The table lists the minimum direct gap and effective hole mass of 13 crystals that contain phosphorus, calculated with LDA in GPAW. All structures had been relaxed with r2SCAN prior to the calculations. Unlike the other columns, the mean atomic mass follows directly from the formula.

```json
[
  {"crystal": "Al6As5P (Pm)", "mean atomic mass (u)": 47, "minimum direct gap (eV)": 1.33, "hole mass (mₑ)": 0.2},
  {"crystal": "AlGa2P3 (Cm)", "mean atomic mass (u)": 43, "minimum direct gap (eV)": 1.69, "hole mass (mₑ)": 0.2},
  {"crystal": "AlGa3SbP3 (Pmm2)", "mean atomic mass (u)": 56, "minimum direct gap (eV)": 0.65, "hole mass (mₑ)": 0.2},
  {"crystal": "Ga5As3P2 (Imm2)", "mean atomic mass (u)": 64, "minimum direct gap (eV)": 0.81, "hole mass (mₑ)": 0.1},
  {"crystal": "AlB2PN2 (I-4m2)", "mean atomic mass (u)": 18, "minimum direct gap (eV)": 1.32, "hole mass (mₑ)": 0.4},
  {"crystal": "Al2Ga4As3P3 (Pm)", "mean atomic mass (u)": 54, "minimum direct gap (eV)": 1.15, "hole mass (mₑ)": 0.2},
  {"crystal": "AlIn3AsP3 (P3m1)", "mean atomic mass (u)": 67, "minimum direct gap (eV)": 0.41, "hole mass (mₑ)": 0.1},
  {"crystal": "AlBP2 (P3m1)", "mean atomic mass (u)": 25, "minimum direct gap (eV)": 0.89, "hole mass (mₑ)": 0.4},
  {"crystal": "AlIn2As2P (I-4m2)", "mean atomic mass (u)": 73, "minimum direct gap (eV)": 0.43, "hole mass (mₑ)": 0.1},
  {"crystal": "Ga4As3P (Amm2)", "mean atomic mass (u)": 67, "minimum direct gap (eV)": 0.58, "hole mass (mₑ)": 0.1},
  {"crystal": "AlGaInP3 (Cm)", "mean atomic mass (u)": 51, "minimum direct gap (eV)": 1.46, "hole mass (mₑ)": 0.2},
  {"crystal": "Al6AsP5 (C222)", "mean atomic mass (u)": 33, "minimum direct gap (eV)": 1.41, "hole mass (mₑ)": 0.3},
  {"crystal": "Ga6AsP5 (C222)", "mean atomic mass (u)": 54, "minimum direct gap (eV)": 1.39, "hole mass (mₑ)": 0.2}
]
```

Where the mean atomic mass is higher, the minimum direct gap is usually smaller. Compare AlGaInP3 and AlB2PN2: mean atomic mass 51 u against 18 u, minimum direct gap 1.46 eV against 1.32 eV. Despite the higher mean atomic mass, AlGaInP3 has the larger minimum direct gap. Of all entries, AlGa2P3 shows the largest minimum direct gap (1.69 eV) and AlIn3AsP3 the smallest minimum direct gap (0.41 eV).